## Table of band gap and effective electron mass for crystals of three elements

This table gives band gap and effective electron mass for 7 crystals of three elements. The values are not measured. They were calculated with PBEsol, using SIESTA. The structures used here are not relaxed with the same method. They were relaxed earlier with r2SCAN. Only the mean atomic mass does not come from the calculations. It is computed from the formula.

| crystal | mean atomic mass (u) | band gap (eV) | electron mass (mₑ) |
|---|---|---|---|
| AlInAs2 (P-4m2) | 73 | 0.79 | 0.1 |
| Hf3Si3N8 (Imm2) | 52 | 1.43 | 0.6 |
| K3SiCl7 (P4/mbm) | 36 | 3.30 | 1.0 |
| MgZn3O4 (Cm) | 36 | 1.33 | 0.2 |
| ZrTiO4 (P2/c) | 34 | 2.99 | 1.8 |
| NaNbO3 (Amm2) | 33 | 1.99 | 0.5 |
| Mg6ZnO7 (R-3m) | 23 | 3.56 | 0.4 |

The band gap and the mean atomic mass tend to move in opposite directions: a larger band gap usually goes with a lower mean atomic mass. K3SiCl7 and NaNbO3 do not follow this tendency. K3SiCl7 has the larger band gap (3.30 eV against 1.99 eV), but its mean atomic mass is higher (36 u against 33 u). The largest band gap in the table belongs to Mg6ZnO7 (3.56 eV), and the smallest to AlInAs2 (0.79 eV).